Calculations with PBEsol in GPAW 26.7.0 gave the gap between filled and empty levels, substitution energy and maximum atomic spin moment of 8 bismuth-doped crystals that contain oxygen, which are collected in this table.

```
crystal    crystal structure                             defect  gap between filled and empty levels (eV)  substitution energy (eV)  max. spin moment of an atom (μB)
TiGeO3                     –  Bi-doped, sheet, cell of 30 atoms                                     0.071                     1.305                             0.112
ZnSnO3                   R-3         Bi-doped, cell of 40 atoms                                     0.000                     2.719                             0.140
ZnCdSn2O6                 R3         Bi-doped, cell of 40 atoms                                     0.000                     2.506                             0.140
K2CdSe2O6               R-3m         Bi-doped, cell of 44 atoms                                     0.344                     2.198                             0.142
MgZnSn2O6                 R3         Bi-doped, cell of 40 atoms                                     0.000                     2.445                             0.143
Sr4SnO6                 R-3c         Bi-doped, cell of 44 atoms                                     0.165                     2.917                             0.163
ZrO2                  P2_1/c         Bi-doped, cell of 48 atoms                                     0.121                     8.309                             0.193
CaMgSi2O6               C2/c         Bi-doped, cell of 40 atoms                                     0.359                     7.568                             0.227
```

The maximum atomic spin moment ranged from 0.112 μB for Bi-doped TiGeO3 to 0.227 μB for Bi-doped CaMgSi2O6. Crystals with a higher substitution energy mostly had a larger maximum atomic spin moment as well. The tendency did not hold for Bi-doped ZnSnO3 and Bi-doped MgZnSn2O6. Bi-doped ZnSnO3 had a substitution energy of 2.719 eV and a maximum atomic spin moment of 0.140 μB, while Bi-doped MgZnSn2O6 had 2.445 eV and 0.143 μB, so the higher substitution energy came with the smaller maximum atomic spin moment.